### Computed volume per atom and density for crystals that contain antimony

Using LDA in CP2K, we calculated the volume per atom and density of 12 crystals that contain antimony, and the results are collected in the table below. The mean atomic mass needs no calculation of this kind, as it follows from the formula alone.

<table>
<tr><th>crystal</th><th>structure</th><th>volume per atom (Å³)</th><th>mean atomic mass (u)</th><th>density (g/cm³)</th></tr>
<tr><td>MnSb2F12</td><td>P-1</td><td>12.67</td><td>35.1</td><td>4.60</td></tr>
<tr><td>Al4SbAs3</td><td>Pm-3m</td><td>19.05</td><td>56.8</td><td>4.95</td></tr>
<tr><td>Na3SbS4</td><td>I-43m</td><td>21.39</td><td>39.9</td><td>3.10</td></tr>
<tr><td>Al3Ga5Sb3As5</td><td>P3m1</td><td>24.39</td><td>73.1</td><td>4.98</td></tr>
<tr><td>BiSb3Te3S3</td><td>Cm</td><td>27.21</td><td>105.3</td><td>6.43</td></tr>
<tr><td>Mg2SbTe2</td><td>P6_3/mmc</td><td>27.45</td><td>85.1</td><td>5.15</td></tr>
<tr><td>ScSbTe2Se</td><td>C2/m</td><td>28.08</td><td>100.2</td><td>5.92</td></tr>
<tr><td>Al3GaSb4</td><td>Pm</td><td>28.22</td><td>79.7</td><td>4.69</td></tr>
<tr><td>AlGaIn2Sb4</td><td>Pm</td><td>30.79</td><td>101.7</td><td>5.48</td></tr>
<tr><td>GaIn4Sb4As</td><td>Imm2</td><td>31.22</td><td>109.1</td><td>5.80</td></tr>
<tr><td>SnBiSbTe4</td><td>I-4m2</td><td>33.20</td><td>137.1</td><td>6.86</td></tr>
<tr><td>CsAg2SbTe4</td><td>I-42m</td><td>35.21</td><td>122.6</td><td>5.78</td></tr>
</table>

The volume per atom spans the range from 12.67 Å³ for MnSb2F12 to 35.21 Å³ for CsAg2SbTe4. As a loose trend, the volume per atom is larger in those crystals whose mean atomic mass is higher. The trend is not without exceptions. The mean atomic mass of BiSb3Te3S3 is higher than that of Al3GaSb4, 105.3 u compared with 79.7 u, but the volume per atom of BiSb3Te3S3 is smaller: 27.21 Å³ against 28.22 Å³. If the table is split in two, the 5 crystals that contain tellurium average 30.23 Å³ in volume per atom, while the remaining ones average 23.96 Å³.